Results for crystals of space group P1 that contain hydrogen: band gaps

We look at 7 crystals of space group P1 that contain hydrogen in this table. The band gaps were calculated with PBEsol, using VASP. Unlike the other columns, the mean atomic mass depends only on the formula.

```
crystal   band gap (eV)  mean atomic mass (u)
H8C2O              4.92                  4.37
MgBH5              3.53                  5.74
H21ClO10           4.06                  6.77
Be16H              0.00                  8.54
MgH2               0.00                  8.77
CaSiH6             2.00                  9.28
K2AuH3             1.73                 46.37
```

In most cases a higher mean atomic mass goes with a smaller band gap. Compare CaSiH6 with Be16H. The mean atomic mass is 9.28 u for CaSiH6 and 8.54 u for Be16H. By the tendency, you would expect the opposite of what we find: the band gap of CaSiH6 is larger, 2.00 eV against 0.00 eV.